### A look at ionisation energy, minimum direct gap and electron affinity in films that contain aluminium

For 15 films that contain aluminium, the ionisation energy, minimum direct gap and electron affinity shown below come from calculations with LDA, run in CP2K 2026.2. The structures themselves come from an earlier relaxation with PBE.

```
crystal	crystal structure	film	ionisation energy (eV)	minimum direct gap (eV)	electron affinity (eV)
CaAl2Si2(11-20)	P-3m1	4.2 Å	4.5	0.875	3.8
GaAlN2(100)	Pmn2_1	4.8 Å	5.7	1.521	4.2
AlInO3(11-20)	R3c	5.2 Å	6.7	1.375	5.4
AlGaInN3(11-20)	P3m1	9.9 Å	5.6	0.944	4.7
ScAlO3(001)	C2/m	12.8 Å	6.5	3.882	2.8
Al2GaIn2Sb5(100)	Imm2	6.8 Å	5.0	0.473	4.7
AlInCu2O4(11-20)	P-3m1	7.8 Å	5.0	0.218	4.8
AlGa5As6(010)	Cm	18.3 Å	5.0	0.668	4.4
Al2CS(11-20)	R3m	10.4 Å	4.8	0.860	4.0
Sc2AlN3(110)	I4/mmm	8.8 Å	4.0	0.647	3.3
Al2Ga3As5(100)	Imm2	4.1 Å	5.5	1.706	3.8
AlGaIn2N4(11-20)	P3m1	8.4 Å	5.7	0.744	4.9
AlIn2Cu3O6(010)	C2/m	4.8 Å	4.7	0.372	4.5
Al2O3(001)	C2/m	16.5 Å	6.9	2.646	4.2
Al2AsP(11-20)	R3m	9.9 Å	5.6	1.136	4.7
```

ScAlO3(001) tops the list for minimum direct gap with 3.882 eV, while AlInCu2O4(11-20) comes last with 0.218 eV. By and large, the higher the ionisation energy, the larger the minimum direct gap. The tendency has exceptions, among them Al2GaIn2Sb5(100) and CaAl2Si2(11-20). Although the ionisation energy of Al2GaIn2Sb5(100) is higher, at 5.0 eV against 4.5 eV, its minimum direct gap is smaller: 0.473 eV against 0.875 eV. Among the 6 crystals that contain indium, the mean minimum direct gap is 0.688 eV. For all the others it is 1.549 eV.